Results for crystals of space group P4/mmm: mean nearest-neighbour distance and density

This table lists the mean nearest-neighbour distance and density of 13 crystals of space group P4/mmm, calculated with PBE in GPAW. The mean atomic mass column comes straight from the chemical formula, not from the calculations.

| crystal | mean nearest-neighbour distance (Å) | density (g/cm³) | mean atomic mass (u) |
|---|---|---|---|
| AuPd | 2.87 | 15.07 | 151.7 |
| La6AlAs | 3.46 | 6.49 | 116.9 |
| ZrHfSe4 | 2.84 | 6.83 | 97.6 |
| Sr2BiH | 2.87 | 5.02 | 96.3 |
| TaWSi2Ge2 | 2.67 | 10.42 | 94.4 |
| Ba2AlAsSe6 | 2.76 | 5.22 | 85.0 |
| BaSrPb2O6 | 2.32 | 7.64 | 73.5 |
| CrGa2Fe | 2.55 | 7.67 | 61.8 |
| TiMnPb2O6 | 2.10 | 8.42 | 61.3 |
| Hf2AlAgO6 | 2.17 | 7.33 | 58.8 |
| RbKCd2Cl6 | 2.84 | 3.22 | 56.2 |
| La2AlCoO6 | 2.06 | 6.86 | 46.0 |
| Li2Mg3As2S | 2.62 | 3.07 | 33.6 |

The mean nearest-neighbour distance ranges from 2.06 Å for La2AlCoO6 up to 3.46 Å for La6AlAs. Crystals with a larger mean nearest-neighbour distance tend to have a higher mean atomic mass as well. Compare RbKCd2Cl6 with BaSrPb2O6. Although the mean nearest-neighbour distance of RbKCd2Cl6 is larger (2.84 Å against 2.32 Å), its mean atomic mass is lower, at 56.2 u against 73.5 u. Li2Mg3As2S breaks the pattern too when set against TiMnPb2O6. Its mean nearest-neighbour distance is larger (2.62 Å compared with 2.10 Å), but the mean atomic mass of Li2Mg3As2S (33.6 u) is lower than that of TiMnPb2O6 (61.3 u). TaWSi2Ge2 and Li2Mg3As2S have nearly the same mean nearest-neighbour distance (2.67 Å and 2.62 Å), but clearly different values of mean atomic mass: 94.4 u and 33.6 u.